## Table of densities of states near the Fermi level for crystals of space group Pmn2_1

What follows is a table of densities of states near the Fermi level for 10 crystals of space group Pmn2_1, computed with VASP at the LDA level. The crystal structures used here had already been relaxed with PBE before these calculations were run. The mean atomic mass is included for reference and comes from the formula, not from the calculations.

| crystal | DOS within 0.2 eV of the Fermi level (states/eV per atom) | mean atomic mass (u) |
|---|---|---|
| Co2CS | 0.8 | 40.5 |
| TiMoSi2 | 0.5 | 50.0 |
| TiPtSi2 | 0.4 | 74.8 |
| CoCuSiGe | 0.4 | 55.8 |
| NiPdB | 0.3 | 58.6 |
| NiPdGe2 | 0.3 | 77.6 |
| Ni2SiGe | 0.3 | 54.5 |
| Pd2SiGe | 0.3 | 78.4 |
| PdPtSi2 | 0.2 | 89.4 |
| SiGe2Pb | 0.1 | 95.1 |

The density of states near the Fermi level ranges from 0.1 states/eV per atom for SiGe2Pb up to 0.8 states/eV per atom for Co2CS. Across the table, crystals with a higher density of states near the Fermi level tend to have a lower mean atomic mass, although the trend is not strict. One departure from this trend is TiPtSi2: its density of states near the Fermi level of 0.4 states/eV per atom is higher than that of Ni2SiGe (0.3 states/eV per atom), yet its mean atomic mass, 74.8 u, is higher than the 54.5 u of Ni2SiGe.